Here we look at 19 chlorine-doped crystals that contain selenium. The table shows their distance to the site's neighbours and substitution energy. We calculated these values with MACE-MPA-0+D3(BJ), using MACE.

| crystal | crystal structure | defect | mean distance to neighbours (Å) | substitution energy (eV) |
|---|---|---|---|---|
| SnSe2 | CdI2 type | Cl-doped, cell of 27 atoms | 2.82 | -1.12 |
| HfSe2 | CdI2 type | Cl-doped, cell of 27 atoms | 2.68 | -0.99 |
| Sn2SeS3 | Imm2 | Cl-doped, cell of 24 atoms | 2.78 | -0.83 |
| In2CdSe4 | P-42m | Cl-doped, cell of 28 atoms | 2.72 | -0.75 |
| In2SeS | R3m | Cl-doped, cell of 28 atoms | 2.68 | -0.74 |
| SnSeS | P3m1 | Cl-doped, cell of 27 atoms | 2.78 | -0.70 |
| Sb4Te5Se | P2/m | Cl-doped, cell of 40 atoms | 3.13 | -0.46 |
| GaIn3Se2S2 | P3m1 | Cl-doped, cell of 32 atoms | 2.57 | -0.45 |
| GaInSeS | P3m1 | Cl-doped, cell of 32 atoms | 2.69 | -0.34 |
| Hf2SeS3 | P3m1 | Cl-doped, cell of 24 atoms | 2.63 | -0.34 |
| Ga4SeS3 | P3m1 | Cl-doped, cell of 32 atoms | 2.46 | -0.32 |
| Al8Se7S | P3m1 | Cl-doped, cell of 64 atoms | 2.47 | -0.14 |
| Al4TeSe2S | P3m1 | Cl-doped, cell of 32 atoms | 2.51 | -0.08 |
| ZnCdSeS | P3m1 | Cl-doped, cell of 32 atoms | 2.65 | -0.03 |
| MoSe2 | P6_3/mmc | Cl-doped, cell of 24 atoms | 2.53 | 0.07 |
| Zn6TeSe3S2 | Pm | Cl-doped, cell of 24 atoms | 2.61 | 0.09 |
| W3MoSe5S3 | P3m1 | Cl-doped, cell of 36 atoms | 2.52 | 0.14 |
| WSeS | P6_3mc | Cl-doped, cell of 24 atoms | 2.48 | 0.16 |
| W2Te2SeS | P3m1 | Cl-doped, cell of 24 atoms | 2.63 | 0.64 |

The substitution energy and the distance to the site's neighbours tend to move in opposite directions. Where the substitution energy is higher, the distance to the site's neighbours is usually smaller. A few crystals may not follow this. Be careful with this trend. For Cl-doped W2Te2SeS, the substitution energy is 0.64 eV and the distance to the site's neighbours is 2.63 Å. For Cl-doped Ga4SeS3, the substitution energy is -0.32 eV and the distance to the site's neighbours is 2.46 Å. Here the higher substitution energy comes with a distance to the site's neighbours that is larger. Here is one more case that does not follow the tendency. It concerns Cl-doped Sb4Te5Se and Cl-doped HfSe2. Cl-doped Sb4Te5Se has a higher substitution energy than Cl-doped HfSe2 (-0.46 eV and -0.99 eV). But Cl-doped Sb4Te5Se has a larger distance to the site's neighbours (3.13 Å and 2.68 Å). The table contains 14 crystals that contain sulfur. For these, the mean distance to the site's neighbours comes to 2.60 Å. For all others it comes to 2.78 Å. All defects here are neutral. Their energies assume that atoms are exchanged with the pure elements.